Below are 8 crystals that contain oxygen. For each, the band gap and formation energy are given. The values come from r2SCAN calculations in VASP 6.6.1.

```
crystal        structure  band gap (eV)  formation energy (eV/atom)
WSnO5               I4mm           2.59                      -1.858
MgCdO2            P4/mmm           1.01                      -1.986
ZrTeO       half-Heusler           0.87                      -0.976
Li3Fe3PdO8          R-3m           0.70                      -1.630
BaSrNb6O12           R3m           0.00                      -2.456
ZrNbGe2O6         P4/mmm           0.00                      -2.020
HfNb3O8             Pmmm           0.00                      -3.032
HfTaNb2O8           Pmmm           0.00                      -3.040
```

- The mean band gap is 0.00 eV for the 4 crystals that contain niobium, and 1.29 eV for the rest.
- The band gap and the formation energy tend to rise together. A larger band gap usually comes with a higher formation energy.
- An exception: WSnO5 has a larger band gap than ZrTeO (2.59 eV against 0.87 eV). Its formation energy is lower all the same (-1.858 eV/atom against -0.976 eV/atom).

Not every crystal here has been made. Calculations of this kind cannot tell which ones can be.